## Calculated surface energy, density of states near the Fermi level and work function of films with (100) faces

This table contains the surface energy, density of states near the Fermi level and work function of 7 films with (100) faces. All values were obtained from calculations with PBEsol in Quantum ESPRESSO.

| crystal | crystal structure | film | surface energy (J/m²) | DOS within 0.2 eV of the Fermi level (states/eV per atom) | work function (eV) |
|---|---|---|---|---|---|
| IrRu3(100) | Imm2 | 4.1 Å | 3.628 | 1.73 | 4.7 |
| ScSi(100) | Cmcm | 7.9 Å | 2.055 | 0.96 | 4.0 |
| Fe3Co(100) | Pmma | 7.9 Å | 2.775 | 0.75 | 5.0 |
| RuO2(100) | P4_2/mnm | 6.7 Å | 1.692 | 0.69 | 5.7 |
| CuSe2(100) | Pnnm | 12.5 Å | 0.529 | 0.46 | 5.0 |
| PdSi(100) | Pnma | 13.9 Å | 1.822 | 0.38 | 5.0 |
| ZrHfC2(100) | P4/nmm | 9.8 Å | 3.704 | 0.35 | 3.5 |

The work function and the surface energy tend to move in opposite directions: crystals with a larger work function mostly show a lower surface energy. Compared with ScSi(100), IrRu3(100) has the larger work function (4.7 eV against 4.0 eV) and nevertheless the higher surface energy (3.628 J/m² against 2.055 J/m²), contrary to the tendency.